For each of 8 chromium-doped crystals that contain oxygen, the table gives the density of states near the Fermi level and maximum atomic spin moment as calculated with PBEsol in the unnamed plane-wave code.

```
crystal,crystal structure,defect,DOS within 0.4 eV of the Fermi level (states/eV per atom),max. spin moment of an atom (μB)
VO2,Pnma,"Cr-doped, cell of 24 atoms",0.47,2.2
HfTi2VO8,Cmm2,"Cr-doped, cell of 24 atoms",0.25,2.2
SrCuO2,P4/mmm,"Cr-doped, cell of 32 atoms",0.26,2.1
RuO2,Pa-3,"Cr-doped, cell of 24 atoms",0.57,1.8
Mg2VO4,spinel,"Cr-doped, cell of 28 atoms",0.36,1.7
IrO2,Pa-3,"Cr-doped, cell of 24 atoms",0.54,1.7
Rh2WO6,P4_2/mnm,"Cr-doped, cell of 36 atoms",0.35,1.4
NiCuO4,Imma,"Cr-doped, cell of 24 atoms",0.37,0.3
```

The density of states near the Fermi level is highest for Cr-doped RuO2 (0.57 states/eV per atom) and lowest for Cr-doped HfTi2VO8 (0.25 states/eV per atom). Knowing the maximum atomic spin moment of a crystal in this set says little about its density of states near the Fermi level.